# Calculated formation energy and volume per atom for crystals that contain platinum

For this part of the report, 6 crystals that contain platinum were calculated with PBEsol in VASP, and their formation energy and volume per atom are given in the table. The mean atomic mass in the table was not a result of the calculations but followed directly from the formula of each crystal.

<table>
<tr><th>crystal</th><th>formation energy (eV/atom)</th><th>volume per atom (Å³)</th><th>mean atomic mass (u)</th></tr>
<tr><td>NiPtSi (P-62m)</td><td>−0.6203</td><td>12.9</td><td>94</td></tr>
<tr><td>Ni3PtGe4 (Pm)</td><td>−0.4051</td><td>13.9</td><td>83</td></tr>
<tr><td>PtIr7 (Fmm2)</td><td>0.1190</td><td>14.3</td><td>193</td></tr>
<tr><td>Pd3Pt5Si8 (Pm)</td><td>−0.7031</td><td>14.8</td><td>95</td></tr>
<tr><td>NaMgPt4 (P-6)</td><td>−0.2876</td><td>15.4</td><td>138</td></tr>
<tr><td>AgPdPt4Sn2 (R3m)</td><td>−0.2407</td><td>16.4</td><td>154</td></tr>
</table>

At the top end, the formation energy of PtIr7 was 0.1190 eV/atom. At the bottom end was Pd3Pt5Si8, with a formation energy of −0.7031 eV/atom. When the crystals were compared, those with a higher mean atomic mass mostly also had a higher formation energy. The trend was broken by Pd3Pt5Si8 and Ni3PtGe4: although the mean atomic mass of Pd3Pt5Si8 (95 u) was higher than that of Ni3PtGe4 (83 u), its formation energy (−0.7031 eV/atom) was lower than that of Ni3PtGe4 (−0.4051 eV/atom).